**Calculated band gaps of crystals that contain rubidium**

For 14 crystals that contain rubidium, the table gives the band gaps as calculated with PBE0 in VASP 6.6.1. Relaxation of the crystal structures had been done with PBE before the present calculations. The mean atomic mass is not a result of the calculations but follows directly from the formula.

| crystal | structure | mean atomic mass (u) | band gap (eV) |
|---|---|---|---|
| Rb3K3Ag2O2 | Pmmm | 62.1 | 1.7 |
| RbK3Te4Se | Imm2 | 88.0 | 1.8 |
| CsRbSn2Br6 | P4/mmm | 93.5 | 1.8 |
| RbK3Te4Se | Ima2 | 88.0 | 1.8 |
| RbBa2PCl2 | P-6m2 | 77.0 | 2.6 |
| CsRbSc2Se4 | C2/m | 78.0 | 3.1 |
| RbAg3O2 | P-3m1 | 73.5 | 3.2 |
| RbLaTi2O6 | P4/mmm | 41.6 | 3.9 |
| RbTlF4 | P4/mbm | 61.0 | 4.6 |
| RbIO4 | F-43m | 46.1 | 4.6 |
| RbNaH2O2 | Pm | 23.7 | 4.9 |
| RbLaHf2O6 | P4/mmm | 67.7 | 5.6 |
| RbScF4 | P4/mbm | 34.4 | 9.3 |
| RbAlF4 | P4/mbm | 31.4 | 9.9 |

The band gap ranges from 1.7 eV for Rb3K3Ag2O2 to 9.9 eV for RbAlF4. Crystals with a higher mean atomic mass tend to have a smaller band gap, though not without exception. The tendency does not hold for CsRbSc2Se4 and Rb3K3Ag2O2. Although CsRbSc2Se4 has a higher mean atomic mass (78.0 u, compared with 62.1 u), its band gap is larger: 3.1 eV against 1.7 eV. Among the crystals, 3 contain fluorine. Their band gaps average 7.9 eV, those of the others 3.2 eV.